Films with (11-20) faces that contain copper compared by mean nearest-neighbour distance and work function

Listed are 10 films with (11-20) faces that contain copper together with their mean nearest-neighbour distance and work function. The values were calculated in the unnamed plane-wave code with PBEsol.

| crystal | crystal structure | film | mean nearest-neighbour distance (Å) | work function (eV) |
|---|---|---|---|---|
| Al3Cu2(11-20) | P-3m1 | 6.1 Å | 2.48 | 4.6 |
| Al6Cu3Ir(11-20) | P3m1 | 8.3 Å | 2.45 | 4.7 |
| Al3Cu4(11-20) | R-3m | 4.0 Å | 2.49 | 4.5 |
| Sr5Al3Cu2Ge5(11-20) | – | 11 Å, Cu at the surface | 2.65 | 3.4 |
| CuGeAsSe(11-20) | R3m | 5.9 Å | 2.36 | 5.1 |
| Al6Ni2CuPt(11-20) | P3m1 | 6.1 Å | 2.42 | 4.7 |
| Al3Ga3Cu3Ir(11-20) | – | 8 Å, Ga at the surface | 2.45 | 4.7 |
| AlCu(11-20) | WC type | 5.5 Å | 2.46 | 4.1 |
| CuAuSn2(11-20) | P-6m2 | 6.3 Å | 2.59 | 4.3 |
| ScCu2N2Cl(11-20) | P-6m2 | 6.3 Å | 1.99 | 4.7 |

Crystals with a larger mean nearest-neighbour distance tend, on the whole, to have a smaller work function. Al3Cu4(11-20) and AlCu(11-20) illustrate that the relation is not strict: Al3Cu4(11-20) has the larger mean nearest-neighbour distance of the two (2.49 Å against 2.46 Å), yet the larger work function (4.5 eV against 4.1 eV). Of all entries, the work function is largest for CuGeAsSe(11-20) and smallest for Sr5Al3Cu2Ge5(11-20), the values being 5.1 eV and 3.4 eV respectively.